**Table of formation energy, volume per atom and maximum atomic spin moment, crystals that contain germanium**

The table below lists formation energy, volume per atom and maximum atomic spin moment for 12 crystals that contain germanium, calculated with PBE+U in VASP. Unlike the other columns, mean atomic mass follows from the formula and was not calculated.

| crystal | structure | formation energy (eV/atom) | mean atomic mass (u) | volume per atom (Å³) | max. spin moment of an atom (μB) |
|---|---|---|---|---|---|
| Gd7InFe4Ge12 | P4/m | -0.58 | 96 | 19.71 | 6.9 |
| Eu2AgGe3 | Fddd | -0.53 | 105 | 25.16 | 6.8 |
| Eu3Pd4Ge4 | I-43m | -0.67 | 107 | 22.16 | 6.7 |
| EuVGe3 | P6_3/mmc | -0.41 | 84 | 19.55 | 6.7 |
| K2Mn2Ge2O7 | P-31m | -2.11 | 34 | 13.59 | 4.6 |
| BaFe2GeO6 | Cc | -2.17 | 42 | 13.61 | 4.3 |
| Mn2Ge4Pb3O14 | P321 | -1.87 | 54 | 14.16 | 3.8 |
| Li2MnGeO5 | P4/nmm | -2.08 | 25 | 10.76 | 3.0 |
| Rb2CoGe2O6 | C222_1 | -2.02 | 43 | 17.13 | 2.7 |
| CrGe9O20 | C2/m | -2.06 | 34 | 9.77 | 2.2 |
| NiAgGe2O6 | C2/c | -1.57 | 41 | 12.26 | 1.8 |
| CsVGe3O9 | P-6c2 | -2.16 | 39 | 15.84 | 0.0 |

Maximum atomic spin moment tends to follow mean atomic mass: the entries with a higher mean atomic mass mostly show a larger maximum atomic spin moment. The tendency breaks for Rb2CoGe2O6 and K2Mn2Ge2O7. Although the mean atomic mass of Rb2CoGe2O6 (43 u) is higher than that of K2Mn2Ge2O7 (34 u), the maximum atomic spin moment of Rb2CoGe2O6 (2.7 μB) is smaller than that of K2Mn2Ge2O7 (4.6 μB).